Results table: density, volume per atom and formation energy of crystals of space group R3m

For 7 crystals of space group R3m, the density, volume per atom and formation energy were calculated in VASP 6.6.1 at the LDA level and are listed below. Mean atomic masses were derived from the formulas, not obtained from the calculations.

\begin{tabular}{lrrrr}
\hline
crystal & density (g/cm³) & mean atomic mass (u) & volume per atom (Å³) & formation energy (eV/atom) \\
\hline
Si5Ge2C3 & 3.8 & 32 & 14.16 & 0.435 \\
Si4GeCN8 & 4.4 & 22 & 8.32 & -0.681 \\
In2SeS & 5.4 & 85 & 26.43 & -0.531 \\
Ga3In2Sb2As3 & 5.7 & 91 & 26.57 & -0.124 \\
GePb9 & 8.5 & 194 & 37.95 & 0.306 \\
Ti3Cu7Mo3 & 8.7 & 67 & 12.83 & 0.040 \\
CaPt3PbO8 & 9.1 & 74 & 13.47 & -1.379 \\
\hline
\end{tabular}

The largest volume per atom in the table belongs to GePb9 (37.95 Å³), the smallest to Si4GeCN8 (8.32 Å³). Crystals with a higher mean atomic mass mostly have a larger volume per atom as well, though not in every case. Against the tendency, Ti3Cu7Mo3 shows a higher mean atomic mass than Si5Ge2C3 (67 u vs. 32 u), while its volume per atom is smaller (12.83 Å³ vs. 14.16 Å³).

Densities from LDA are usually slightly too high, because its volumes are slightly smaller than measured.